### Table of volume per atom, minimum optical phonon frequency and density for crystals that contain lead

The table lists volume per atom, minimum optical phonon frequency and density for 10 crystals that contain lead, calculated with LDA in CP2K 2026.2.

| crystal | volume per atom (Å³) | min. optical phonon at Γ (cm⁻¹) | density (g/cm³) |
|---|---|---|---|
| SnPbO3 (cubic perovskite) | 13.0 | −136.6 | 9.53 |
| SnPb3S4 (Pm-3m) | 24.1 | −65.4 | 7.48 |
| GePbSe3 (Cm) | 26.4 | −51.9 | 6.51 |
| SiSnPb (C2/m) | 26.1 | 14.7 | 7.51 |
| GePb3 (P2/m) | 26.5 | 17.7 | 10.86 |
| PbSnS2 (R-3m) | 23.8 | 29.7 | 6.81 |
| ZnPbSe2 (P-4m2) | 28.4 | 30.6 | 6.29 |
| SnPbSeS (P3m1) | 26.3 | 40.9 | 6.91 |
| Si5Sn2Pb (Cmm2) | 24.3 | 50.5 | 4.99 |
| Si3Pb (R3m) | 23.3 | 69.1 | 5.20 |

Minimum optical phonon frequency is highest for Si3Pb (69.1 cm⁻¹) and lowest for SnPbO3 (−136.6 cm⁻¹). Density tends to be lower where minimum optical phonon frequency is higher.

One exception: the minimum optical phonon frequency of GePb3 is higher than that of SnPb3S4, 17.7 cm⁻¹ against −65.4 cm⁻¹, yet its density, 10.86 g/cm³, is higher than 7.48 g/cm³. The 3 crystals that contain silicon have a mean minimum optical phonon frequency of 44.8 cm⁻¹, the rest −19.3 cm⁻¹.

Where the table lists a negative frequency, the mode is imaginary, and the structure is not stable in this form.